Maximum atomic spin moment and change in volume per atom of chromium-doped crystals

The table lists maximum atomic spin moment and change in volume per atom for 12 chromium-doped crystals, calculated with PBEsol in VASP.

| crystal | crystal structure | defect | max. spin moment of an atom (μB) | change in volume (%) |
|---|---|---|---|---|
| KLaO2 | R-3m | Cr-doped, cell of 28 atoms | 2.8 | −5.11 |
| LiNbO3 | R3c | Cr-doped, cell of 40 atoms | 0.9 | −1.46 |
| IrO2 | P4_2/mnm | Cr-doped, cell of 24 atoms | 2.1 | −1.34 |
| HfNb3C4 | R-3m | Cr-doped, cell of 32 atoms | 1.6 | −1.16 |
| WMoN2 | Pmm2 | Cr-doped, cell of 32 atoms | 1.8 | −0.83 |
| Mn3O4 | I4_1/amd | Cr-doped, cell of 28 atoms | 4.0 | −0.62 |
| MnF2 | P4_2/mnm | Cr-doped, cell of 24 atoms | 4.5 | −0.42 |
| MnGaNi | P6_3/mmc | Cr-doped, cell of 36 atoms | 3.0 | 0.04 |
| AlCo | CsCl type | Cr-doped, cell of 32 atoms | 2.0 | 0.04 |
| Ge2SiN4 | R3m | Cr-doped, cell of 28 atoms | 1.8 | 0.11 |
| MnB2 | P6/mmm | Cr-doped, cell of 24 atoms | 2.2 | 0.17 |
| Si3N4 | P6_3/m | Cr-doped, cell of 28 atoms | 1.8 | 1.48 |

The change in volume per atom of Cr-doped Si3N4, 1.48 %, is the largest in the table. That of Cr-doped KLaO2, −5.11 %, is the smallest. Here maximum atomic spin moment says little about change in volume per atom.